## Comparison of maximum zone-centre phonon frequency without LO shift, bulk modulus and shear modulus across crystals that contain tantalum

This page collects the maximum zone-centre phonon frequency without LO shift, bulk modulus and shear modulus of 9 crystals that contain tantalum, as calculated with MACE-MPA-0 in MACE.

\begin{tabular}{lrrr}
\hline
crystal & max. phonon at Γ, no LO shift (cm⁻¹) & bulk modulus (GPa) & shear modulus (GPa) \\
\hline
Ta5NbC6 (Cmmm) & 607.02 & 377.3 & 211 \\
TaW6 (C2/m) & 203.52 & 354.1 & 139 \\
TaNb3B3C (R3m) & 676.74 & 293.8 & 185 \\
TaNbGa2Fe4 (R-3m) & 249.08 & 218.3 & 100 \\
Ta2Co3Ag (R-3m) & 343.75 & 206.6 & 70 \\
HfTi2TaO8 (Imm2) & 727.59 & 192.3 & 83 \\
NaTaO2 (P6\_3/mmc) & 607.06 & 171.1 & 107 \\
TaSiC2 (Pm) & 694.13 & 169.9 & 62 \\
Ta3Nb3Ga2 (Pmm2) & 115.72 & 125.4 & 64 \\
\hline
\end{tabular}

There is no clear trend linking the bulk modulus to the maximum zone-centre phonon frequency without LO shift in this set. In this set, Ta3Nb3Ga2 has the lowest maximum zone-centre phonon frequency without LO shift, at 115.72 cm⁻¹, and HfTi2TaO8 the highest maximum zone-centre phonon frequency without LO shift, at 727.59 cm⁻¹.